We calculated the minimum direct gaps of 14 crystals of space group P3m1. The method was G0W0@LDA. The program was ABINIT 10.8.3. The results are collected in the table below. Keep in mind how the structures were prepared. They were relaxed earlier with PBE+D3(BJ). The column with the mean atomic mass needs no calculation. You can get it from the formula alone.

```
crystal   mean atomic mass (u)  minimum direct gap (eV)
ZrSnSeS3                 64.18                    1.788
ZrSeS                    67.42                    1.878
ZrPtS4                   69.09                    1.816
Mg2IBr3                  69.20                    4.709
HfSnS4                   70.91                    2.659
PtSnS4                   73.67                    2.089
SnSeS                    76.58                    1.688
ZrPI                     83.03                    2.378
Hf2SeS3                  88.69                    2.119
Mo2TeSe3                 92.74                    1.453
HfSeS                    96.51                    2.258
W2TeS3                   98.58                    1.530
HfPI                    112.12                    2.730
W2Te3Se                 138.24                    1.289
```

Which crystal has the largest minimum direct gap? The answer is Mg2IBr3, with 4.709 eV. The smallest minimum direct gap is found for W2Te3Se, with 1.289 eV. The minimum direct gap does not rise or fall in any clear way with the mean atomic mass. For these crystals, the two seem unrelated.

Now split the table into two groups. 3 crystals contain iodine. Their mean minimum direct gap is 3.272 eV. The remaining crystals have a mean minimum direct gap of 1.870 eV. ZrPtS4 and Mg2IBr3 make an instructive pair. The mean atomic mass is 69.09 u for ZrPtS4 and 69.20 u for Mg2IBr3. The minimum direct gap, however, is 1.816 eV for ZrPtS4 and 4.709 eV for Mg2IBr3.